**Table of work function and density of states near the Fermi level for films that contain tellurium**

I used SIESTA 5.4.2 with PBEsol to calculate the work function and density of states near the Fermi level of 8 films that contain tellurium. The table collects the results. All calculations start from structures that I relaxed earlier with PBE.

```
crystal         crystal structure                     film  work function (eV)  DOS within 0.2 eV of the Fermi level (states/eV per atom)
CrNiTe2(010)                 Imm2                   11.4 Å                 4.4                                                       0.72
Sc3TeSe2(110)                   –  12 Å, Te at the surface                 3.4                                                       0.58
Pt3Te4(10-11)                R-3m                   10.3 Å                 4.8                                                       0.52
Mn2TeS(11-20)                 R3m                    6.3 Å                 5.0                                                       0.48
LaSbTe(100)                P4/nmm                   11.1 Å                 4.2                                                       0.48
PtBiTe(001)                 P2_13                   13.5 Å                 4.3                                                       0.41
In3Pb2Te5(110)                  –  11 Å, Pb at the surface                 3.9                                                       0.37
MnCdTe2(10-10)              P-3m1                   14.7 Å                 4.9                                                       0.27
```

The work function of Mn2TeS(11-20), 5.0 eV, is the largest in the table, and that of Sc3TeSe2(110), 3.4 eV, is the smallest. I see no clear relation between the work function and the density of states near the Fermi level in this table.